**Computed Debye temperature, formation energy and elastic constant C44 for crystals of space group P4/mmm**

For 17 crystals of space group P4/mmm, we calculated the Debye temperature, formation energy and elastic constant C44. The calculations used PBEsol and were carried out in CP2K.

```
crystal    elastic Debye temperature (K)  formation energy (eV/atom)  C44 (GPa)
Ba2ZrSnO6                            514                      −2.788      91.88
BaTaPO2                              431                      −2.041      58.94
ScAlN2                               995                      −1.626     203.31
HfTiC2                               661                      −0.964     172.82
HfTaC2                               588                      −0.950     197.33
ScAlP2                               545                      −0.896      36.88
TaPt                                 343                      −0.708     173.08
HfZn2Ga                              355                      −0.413      79.08
TiCo2Ir                              491                      −0.410     193.50
HfAl                                 333                      −0.363     103.00
HfZn2Ge                              309                      −0.359      56.86
CuPd2Sn                              296                      −0.262      59.86
CuGeTeSe                             276                      −0.063      23.34
PdPt                                 290                      −0.029      95.13
AuSn                                 102                      −0.028      12.63
Sn2SN                                276                       0.306      20.20
InBiN2                               373                       0.538      72.50
```

In most cases, the crystals with the higher elastic constant C44 also show the higher Debye temperature. The tendency does not hold for HfAl and ScAlP2. Of the two, HfAl has the higher elastic constant C44, at 103.00 GPa compared with 36.88 GPa. But its Debye temperature of 333 K is lower than the 545 K of ScAlP2. On average, the elastic constant C44 is 46.14 GPa for the 4 crystals that contain tin. For the rest, it is 112.75 GPa. Of all the crystals here, ScAlN2 has the highest elastic constant C44, at 203.31 GPa. AuSn has the lowest, at 12.63 GPa.